### Table of crystals that contain ruthenium with maximum atomic spin moment and density of states near the Fermi level

For 6 crystals that contain ruthenium I ran MS2 calculations in VASP. The table gives the resulting maximum atomic spin moment and density of states near the Fermi level. I relaxed all crystal structures with PBE before these calculations. The mean atomic mass follows from the formula alone.

```
crystal     structure  max. spin moment of an atom (μB)  DOS within 0.2 eV of the Fermi level (states/eV per atom)  mean atomic mass (u)
Fe2RuBiO6          R3                              2.41                                                       0.76                    52
RuWCN            Pmm2                              0.37                                                       0.55                    78
Sr2ZrRuO6        I4/m                              1.42                                                       0.27                    46
ZrRuPb2O6        C2/m                              1.39                                                       0.27                    70
Sr2ZrRuO6        C2/m                              1.42                                                       0.27                    46
CoNiRu2Si4         Pm                              0.57                                                       0.20                    54
```

The maximum atomic spin moment ranges from 0.37 μB for RuWCN to 2.41 μB for Fe2RuBiO6. Where the maximum atomic spin moment is larger, the mean atomic mass is mostly lower. Compare Fe2RuBiO6 and Sr2ZrRuO6 (I4/m). The maximum atomic spin moment of Fe2RuBiO6 is larger (2.41 μB against 1.42 μB), but its mean atomic mass, 52 u, is higher than that of Sr2ZrRuO6 (I4/m), 46 u.